### Table of lattice parameter a, formation energy, elastic constant C12 and Poisson's ratio: crystals of the Cu3Au type that contain silver

The table below lists the lattice parameter a, formation energy, elastic constant C12 and Poisson's ratio of 6 crystals of the Cu3Au type that contain silver, all calculated with SevenNet-0 in SevenNet.

| crystal | a (Å) | formation energy (eV/atom) | C12 (GPa) | Poisson's ratio |
|---|---|---|---|---|
| InAg3 | 4.24 | -0.0500 | 72.3 | 0.43 |
| HfAg3 | 4.21 | 0.0189 | 91.6 | 0.38 |
| TiAg3 | 4.13 | 0.0798 | 81.9 | 0.39 |
| NiAg3 | 4.02 | 0.1717 | 80.6 | 0.38 |
| VAg3 | 4.10 | 0.2789 | 95.1 | 0.37 |
| Ag3W | 4.13 | 0.7198 | 101.3 | 0.37 |

The formation energy is highest for Ag3W (0.7198 eV/atom) and lowest for InAg3 (-0.0500 eV/atom). There is a general tendency in the table for a higher Poisson's ratio to go with a lower formation energy, although it does not hold for every pair. TiAg3 goes against this: its Poisson's ratio is higher than that of HfAg3 (0.39 against 0.38), yet its formation energy is higher (0.0798 eV/atom against 0.0189 eV/atom).